For 8 crystals of space group I4mm, band gaps were calculated with PBE using PySCF and are tabulated below. All calculations used structures relaxed earlier with PBEsol. The mean atomic mass requires no calculation, only the formula.

| crystal | band gap (eV) | mean atomic mass (u) |
|---|---|---|
| ZrTiPb2O6 | 2.2 | 64.9 |
| ZrTiSn2O6 | 1.5 | 47.3 |
| Li2TaNbO6 | 1.9 | 38.4 |
| Pb3TeSeS | 0.3 | 143.4 |
| SnPb2TeSe2 | 0.2 | 136.4 |
| Li2PCN | 2.4 | 14.2 |
| EuIn2SiGe | 0.0 | 96.5 |
| LaIn2SiGe | 0.0 | 93.9 |

As the band gap rises, the mean atomic mass mostly falls. The trend does not hold for Pb3TeSeS and LaIn2SiGe. Pb3TeSeS has the larger band gap, 0.3 eV against 0.0 eV, but its mean atomic mass is higher, 143.4 u against 93.9 u. Mean band gap: 1.9 eV for the 3 crystals that contain oxygen, 0.6 eV for the rest.

The calculations leave open whether every crystal here can be made. Some exist only on paper.